Crystals of space group P-3m1: elastic constant C44 and mean nearest-neighbour distance

For 14 crystals of space group P-3m1, the table gives the elastic constant C44 and mean nearest-neighbour distance as obtained from PBEsol calculations carried out with the unnamed plane-wave code.

```
crystal     C44 (GPa)  mean nearest-neighbour distance (Å)
TiSiO4          20.71                                 1.69
Na2PdC2          9.26                                 1.95
V3MoC2         101.71                                 2.02
Sr3Ti2RuO9     114.74                                 2.10
ZrVN2          177.48                                 2.14
Zr2WN3         215.76                                 2.21
ZrTaC2         233.02                                 2.26
Ba3Zr2PbO9      90.69                                 2.26
Gd2O3           78.38                                 2.30
Al3Ni2Ru        31.31                                 2.50
In3Rh2          38.85                                 2.71
Cd2SnS3         35.81                                 2.74
Ba2MgS3         34.33                                 2.93
BaCd2Sb2         9.08                                 2.99
```

If the crystals are sorted by elastic constant C44, their mean nearest-neighbour distance shows no clear pattern. Na2PdC2 and BaCd2Sb2 have nearly the same elastic constant C44 (9.26 GPa and 9.08 GPa), but clearly different values of mean nearest-neighbour distance, 1.95 Å and 2.99 Å. The largest mean nearest-neighbour distance in the table belongs to BaCd2Sb2 (2.99 Å), the smallest to TiSiO4 (1.69 Å).